Listed below are 8 films with (001) faces together with their surface energy, minimum direct gap and mean nearest-neighbour distance, as calculated in the unnamed plane-wave code at the r2SCAN level.

```
crystal      crystal structure    film  surface energy (J/m²)  minimum direct gap (eV)  mean nearest-neighbour distance (Å)
ZnSb(001)                 Pbca   8.1 Å                   0.35                    0.928                                 2.60
RuP4(001)                  P-1  18.6 Å                   1.54                    0.661                                 2.21
ScN(001)             rock salt   8.9 Å                   1.37                    0.451                                 2.18
HfO2(001)                 Pbca  15.2 Å                   1.86                    4.270                                 2.05
ZrTiO4(001)               P2/c   7.6 Å                   1.17                    2.865                                 1.92
MoPbO4(001)             I4_1/a   6.0 Å                   0.29                    3.608                                 1.89
TiO2(001)               rutile  14.6 Å                   1.44                    2.670                                 1.82
MgSiO3(001)               C2/m   5.6 Å                   1.41                    3.601                                 1.68
```

The surface energy ranges from 0.29 J/m² for MoPbO4(001) up to 1.86 J/m² for HfO2(001). The minimum direct gap and the surface energy show no obvious connection across these crystals. The minimum direct gap hardly separates MoPbO4(001) (3.608 eV) from MgSiO3(001) (3.601 eV). The surface energy, by contrast, does: 0.29 J/m² against 1.41 J/m².